## Crystals that contain oxygen compared by volumes per atom

Calculations with PET-OMat-S in UPET provide the volumes per atom of the 16 crystals that contain oxygen shown in the table below. Unlike the other quantities, the mean atomic mass is not calculated but derived from the chemical formula.

| crystal | structure | mean atomic mass (u) | volume per atom (Å³) |
|---|---|---|---|
| NbTeO | Pmn2_1 | 78.83 | 18.54 |
| TaNbAg2O6 | R3 | 58.56 | 12.61 |
| WSnO5 | Cm | 54.65 | 13.30 |
| ScTaO4 | P2/c | 48.32 | 11.96 |
| CoRh2O4 | spinel | 46.96 | 11.32 |
| ScTa2AlO8 | P2 | 46.82 | 11.14 |
| Zr2NbVO8 | Cmm2 | 37.86 | 12.38 |
| ZrSiGe2O6 | Pmm2 | 36.06 | 12.81 |
| Na3SbO4 | P-43n | 31.84 | 15.74 |
| VMnCrAlO6 | R3 | 28.09 | 10.19 |
| ScAlFe2O6 | R3 | 27.96 | 10.44 |
| FeSiO3 | C2/c | 26.39 | 11.80 |
| NiSO4 | Cmcm | 25.79 | 11.11 |
| LiCuO2 | P3m1 | 25.62 | 9.71 |
| ZrSi3O8 | Cmmm | 25.29 | 9.26 |
| Li8PtO6 | R-3 | 23.11 | 8.67 |

The volume per atom is largest for NbTeO, at 18.54 Å³, and smallest for Li8PtO6, at 8.67 Å³. In general, the mean atomic mass increases with the volume per atom, although the correspondence is not strict. Na3SbO4 departs from this tendency. Its volume per atom is larger than that of ScTaO4 (15.74 Å³ against 11.96 Å³), yet its mean atomic mass is lower (31.84 u against 48.32 u).